### Table of calculated density of states near the Fermi level and Fermi velocity for crystals that contain nickel

Listed below are the density of states near the Fermi level and Fermi velocity of 15 crystals that contain nickel, as calculated with PBE using SIESTA 5.4.2. All calculations were performed on structures previously relaxed with PBEsol. The mean atomic mass is not a calculated quantity. It follows directly from the chemical formula.

| crystal | DOS within 0.2 eV of the Fermi level (states/eV per atom) | mean atomic mass (u) | mean Fermi velocity (×10⁵ m/s) |
|---|---|---|---|
| Ni2Pd (I4/mmm) | 1.602 | 74.6 | 2.612 |
| NiRu (R-3m) | 1.328 | 79.9 | 3.683 |
| CoNi2Pt (P2/m) | 1.278 | 92.8 | 2.625 |
| CoNiRu (Imm2) | 1.261 | 72.9 | 2.513 |
| AlCo2Ni (C2/m) | 1.253 | 50.9 | 2.170 |
| CoNiRu2 (Pmmm) | 1.222 | 79.9 | 3.647 |
| FeCoNi (Imm2) | 1.071 | 57.8 | 2.553 |
| Fe2NiSi (F-43m) | 0.861 | 49.6 | 3.057 |
| Co2NiPt (P3m1) | 0.858 | 92.9 | 3.611 |
| MnGaNi2 (Heusler) | 0.663 | 60.5 | 4.351 |
| ZnFeNi2 (Pmmm) | 0.626 | 59.7 | 3.969 |
| Fe2NiPt (Pmmm) | 0.596 | 91.4 | 4.353 |
| CoNiSiGe (Pmmm) | 0.588 | 54.6 | 4.588 |
| NiSb (NiAs type) | 0.531 | 90.2 | 6.379 |
| In3Ni (Immm) | 0.442 | 100.8 | 8.686 |

The highest Fermi velocity in the table is found for In3Ni, at 8.686 ×10⁵ m/s, and the lowest for AlCo2Ni, at 2.170 ×10⁵ m/s. The densities of states near the Fermi level and Fermi velocities in the table are broadly anticorrelated: crystals with a higher density of states near the Fermi level mostly show a lower Fermi velocity. Counter to this tendency, the Fermi velocity of NiRu (3.683 ×10⁵ m/s) is higher than that of FeCoNi (2.553 ×10⁵ m/s), even though the density of states near the Fermi level of NiRu is higher (1.328 states/eV per atom vs 1.071 states/eV per atom). Among the crystals in the table, 7 contain cobalt. Their mean Fermi velocity is 3.101 ×10⁵ m/s, while that of the others is 4.636 ×10⁵ m/s.